**Crystals with the rock-salt structure: calculated maximum zone-centre phonon frequency without LO shift, maximum atomic spin moment and lattice parameter a**

Using VASP at the r2SCAN level, the maximum zone-centre phonon frequency without LO shift, maximum atomic spin moment and lattice parameter a were computed for 6 crystals with the rock-salt structure, and the table below reports them.

| crystal | max. phonon at Γ, no LO shift (cm⁻¹) | max. spin moment of an atom (μB) | a (Å) |
|---|---|---|---|
| CoO | 295.19 | 2.690 | 4.21 |
| VO | 312.12 | 2.603 | 4.17 |
| MnO | 266.22 | 4.545 | 4.45 |
| ErS | 263.56 | 2.442 | 5.52 |
| FeO | 326.04 | 3.678 | 4.26 |
| GdS | 272.09 | 6.750 | 5.59 |

In general, a higher maximum zone-centre phonon frequency without LO shift goes along with a smaller lattice parameter a in these crystals, with some exceptions. The tendency does not hold for FeO and CoO. Here the crystal with the higher maximum zone-centre phonon frequency without LO shift is FeO (326.04 cm⁻¹ against 295.19 cm⁻¹), but the lattice parameter a of FeO (4.26 Å) is larger than that of CoO (4.21 Å). The largest lattice parameter a in this set belongs to GdS (5.59 Å), and the smallest lattice parameter a belongs to VO (4.17 Å).